**Comparing nitrogen vacancies by defect formation energy and maximum shift of a host atom**

This step of the workflow collects the defect formation energy and maximum shift of a host atom of 7 nitrogen vacancies, each calculated with MACE-MPA-0+D3(BJ) using MACE.

```
crystal   crystal structure                                                    defect  defect formation energy (eV)  max. shift of a host atom (Å)
BN                        –                        N vacancy, sheet, cell of 31 atoms                           6.2                          0.085
Al3InN4               P-43m                               N vacancy, cell of 31 atoms                           3.6                          0.400
HfNCl                  Pmmn                               N vacancy, cell of 23 atoms                           3.4                          0.167
YSc2InN4               P4mm  N vacancy (next to 1 In, 1 Sc and 4 Y), cell of 31 atoms                           2.8                          0.151
Ge3N4                P6_3/m                 N vacancy (site 2 of 2), cell of 27 atoms                           2.2                          0.151
InN                wurtzite                               N vacancy, cell of 35 atoms                           1.3                          0.154
Cu3N              ReO3 type                               N vacancy, cell of 31 atoms                           0.5                          0.119
```

At 0.400 Å, the maximum shift of a host atom of the N vacancy in Al3InN4 is the largest in this set, while the N vacancy in BN has the smallest maximum shift of a host atom, 0.085 Å. The values in the table do not show any clear tendency linking the defect formation energy with the maximum shift of a host atom. The energies listed are those of neutral defects, with atoms added or removed by exchange with the pure elements.